The table lists the calculated electron affinity, band gap and mean nearest-neighbour distance of 8 sheets that contain chlorine. All values were obtained with rVV10 in the unnamed code.

```
crystal             form  electron affinity (eV)  band gap (eV)  mean nearest-neighbour distance (Å)
CaCl2O4         2 layers                     2.5            2.4                                 1.73
CrClO           3 layers                     5.1            0.8                                 2.11
CrCl3       single layer                     5.0            1.9                                 2.37
FeCl3       single layer                     6.9            0.4                                 2.41
CoCl2           3 layers                     6.1            0.5                                 2.46
MnZnCl4     single layer                     4.7            1.7                                 2.51
MnNiBr2Cl2  single layer                     5.7            0.3                                 2.52
MgCl2       single layer                     2.5            5.9                                 2.52
```

The band gap ranges from 0.3 eV for MnNiBr2Cl2 to 5.9 eV for MgCl2. Across the table, the electron affinity mostly decreases as the band gap increases. CrCl3 and MnZnCl4 depart from this tendency. The band gap of CrCl3 is larger (1.9 eV against 1.7 eV), but its electron affinity is larger (5.0 eV against 4.7 eV).